For 9 crystals that contain zinc, the bulk modulus, elastic constant C44 and formation energy were calculated with SevenNet-0 using SevenNet. The results are collected in the following table. The mean atomic mass is derived from the formula alone and does not come from the calculations.

\begin{tabular}{lrrrrr}
\hline
crystal & structure & bulk modulus (GPa) & C44 (GPa) & formation energy (eV/atom) & mean atomic mass (u) \\
\hline
ScZn2Al3O8 & R-3m & 172 & 68.97 & -2.700 & 27.5 \\
ZnFeCo2 & P4/mmm & 143 & 93.04 & -0.035 & 59.8 \\
MgZn2CuO4 & P-42m & 127 & 49.53 & -1.463 & 35.3 \\
Zr6ZnCu & Pm-3 & 93 & 12.57 & -0.055 & 84.5 \\
Y4ZnP4O & P-43m & 88 & 45.15 & -1.535 & 56.1 \\
K2ZrZnSe4 & F-43m & 69 & 8.95 & -0.780 & 68.8 \\
ZnGeAsP & R3m & 58 & 15.72 & -0.121 & 61.0 \\
ZnSn3Te4 & Pm-3m & 37 & 7.79 & -0.254 & 116.5 \\
Ba2ZnS3 & P-6 & 25 & 6.77 & -1.487 & 72.7 \\
\hline
\end{tabular}

Of the crystals in the table, ZnFeCo2 has the highest elastic constant C44 (93.04 GPa) and Ba2ZnS3 the lowest (6.77 GPa). There is a general tendency for the bulk modulus to be higher in crystals whose elastic constant C44 is higher. Comparing ZnFeCo2 with ScZn2Al3O8 gives a counterexample. The elastic constant C44 is higher for ZnFeCo2 (93.04 GPa against 68.97 GPa), while the bulk modulus is lower (143 GPa against 172 GPa).